Here are minimum direct gap and ionisation energy for 11 films that contain oxygen. Every value was calculated with PBE+D3(BJ), using VASP 6.6.1. All calculations start from structures already relaxed with PBEsol.

| crystal | crystal structure | film | minimum direct gap (eV) | ionisation energy (eV) |
|---|---|---|---|---|
| Bi2O3(0001) | R-3c | 4.6 Å | 1.94 | 4.559 |
| SnO2(001) | rutile | 4.8 Å | 0.78 | 6.159 |
| BeO(001) | P4_2/mnm | 12.1 Å | 5.52 | 6.982 |
| Ag2O(111) | Pn-3m | 5.4 Å | 0.73 | 5.300 |
| La2SO2(11-20) | P-3m1 | 8.0 Å | 2.72 | 4.189 |
| Bi2SO2(101) | I4/mmm | 7.3 Å | 2.05 | 4.862 |
| LaAgO2(11-20) | R-3m | 5.7 Å | 2.27 | 3.809 |
| SiGeO4(001) | C2 | 19.0 Å | 2.82 | 8.253 |
| GeO2(110) | C222_1 | 13.2 Å | 0.70 | 6.980 |
| GeSnO4(001) | P2_1/c | 9.8 Å | 0.91 | 7.504 |
| Cd2SnO4(010) | Pbam | 10.0 Å | 0.73 | 5.883 |

No clear trend links ionisation energy to minimum direct gap in this set. Splitting the table, the 3 crystals that contain germanium average 7.579 eV in ionisation energy, and the others 5.218 eV.